Densities across crystals that contain selenium

For 9 crystals that contain selenium, the densities given here were computed with PBEsol, using SIESTA 5.4.2. No calculation lies behind the mean atomic mass, which is determined by the composition given in the formula.

| crystal | structure | mean atomic mass (u) | density (g/cm³) |
|---|---|---|---|
| Sn2Pb2Te3Se | C2/m | 139 | 7.343 |
| SnPbSeS | P4/mmm | 109 | 6.802 |
| Zn3Te2Se | Immm | 88 | 6.772 |
| HfSnSe4 | Cmmm | 102 | 6.327 |
| ZnCu2PbSe4 | I-42m | 89 | 6.153 |
| GeSnSe2 | Cm | 87 | 5.891 |
| ZnCu2SnSe3S | P1 | 73 | 5.371 |
| GaAgSeS | I2_12_12_1 | 72 | 5.212 |
| Li6SeC | P-6m2 | 17 | 2.049 |

Sorting the table by mean atomic mass shows the density changing in the same direction in most cases, if not in all. Compare HfSnSe4 with Zn3Te2Se. The former has the higher mean atomic mass, 102 u against 88 u, but its density is lower, 6.327 g/cm³ against 6.772 g/cm³. Although the atoms of HfSnSe4 are heavier, it is the less dense of the two because they take up more room, with a volume per atom of 26.8 Å³ against 21.7 Å³ for Zn3Te2Se. The highest density in the set belongs to Sn2Pb2Te3Se (7.343 g/cm³), and the lowest belongs to Li6SeC (2.049 g/cm³). Taking only the 3 crystals that contain lead, the density averages 6.766 g/cm³, whereas the others average 5.270 g/cm³.